On the band gap and volume per atom of crystals that contain silver

The table below lists the band gap and volume per atom of 8 crystals that contain silver, as calculated with PBE+D3 in Quantum ESPRESSO 7.5. Unlike the other columns, the mean atomic mass was taken from the formula rather than calculated.

| crystal | structure | mean atomic mass (u) | band gap (eV) | volume per atom (Å³) |
|---|---|---|---|---|
| AgBi2 | P6/mmm | 175.3 | 0.0 | 27.9 |
| CsRbInAgBr6 | F-43m | 92.0 | 0.2 | 33.9 |
| Cs2InAgBr6 | Fm-3m | 96.8 | 0.2 | 34.5 |
| AgI | rock salt | 117.4 | 0.6 | 27.9 |
| AgBr | rock salt | 93.9 | 0.7 | 23.7 |
| AgCl | rock salt | 71.7 | 0.9 | 21.1 |
| CsKAgSbCl6 | F-43m | 61.4 | 1.3 | 30.5 |
| Cs2AgSbCl6 | Fm-3m | 70.8 | 1.3 | 31.3 |

Knowing the band gap of a crystal in this table gave little indication of its volume per atom. It is known that PBE+D3 tends to give band gaps below the measured values.